For 13 crystals that contain cadmium, the density, entropy at 298 K, longitudinal speed of sound and mean nearest-neighbour distance were calculated with PBEsol using Quantum ESPRESSO 7.5, and the results are collected in the following table.

| crystal | density (g/cm³) | entropy at 298 K (J/(K·mol of atoms)) | longitudinal speed of sound (km/s) | mean nearest-neighbour distance (Å) |
|---|---|---|---|---|
| CaCdC2O6 (R-3) | 3.8 | 19.0 | 5.9 | 1.50 |
| CdCN2 (R-3m) | 4.8 | 21.4 | 5.2 | 1.52 |
| CdTiO3 (R-3) | 5.9 | 20.7 | 6.3 | 1.94 |
| CaCdF4 (P4/mmm) | 4.8 | 25.6 | 5.5 | 2.34 |
| SrCd3O4 (Pm-3m) | 7.3 | 29.9 | 5.2 | 2.40 |
| MgCdS2 (R3m) | 3.5 | 30.8 | 4.8 | 2.47 |
| ZnBeCdTe3 (P3m1) | 5.6 | 38.9 | 3.7 | 2.56 |
| CdHgSeS (P3m1) | 6.6 | 43.7 | 3.4 | 2.56 |
| Al2CdTe4 (I-4) | 5.1 | 40.6 | 3.2 | 2.66 |
| MgCdTe2 (R3m) | 4.8 | 42.9 | 3.4 | 2.80 |
| HgCdTe2 (R3m) | 6.8 | 50.0 | 3.0 | 2.82 |
| CsCdCl3 (cubic perovskite) | 4.1 | 47.4 | 3.7 | 2.82 |
| Sc2ZnCd (Heusler) | 5.7 | 38.3 | 4.9 | 2.94 |

Of all the entries, HgCdTe2 shows the lowest longitudinal speed of sound and CdTiO3 the highest, with values of 3.0 km/s and 6.3 km/s respectively. As a rule, though not without exceptions, the crystals whose longitudinal speed of sound is higher are those whose entropy at 298 K is lower. A case that does not fit is that of CsCdCl3 and Al2CdTe4. The longitudinal speed of sound is 3.7 km/s for CsCdCl3 and 3.2 km/s for Al2CdTe4, and the entropy at 298 K is 47.4 J/(K·mol of atoms) and 40.6 J/(K·mol of atoms), so the crystal with the higher longitudinal speed of sound here has the higher entropy at 298 K. Grouping the table shows a difference in longitudinal speed of sound: a mean of 5.8 km/s for the 3 crystals that contain oxygen, and 4.1 km/s for the rest. Calculations of this kind do not show whether all of these crystals can be made, and some of them exist only on paper.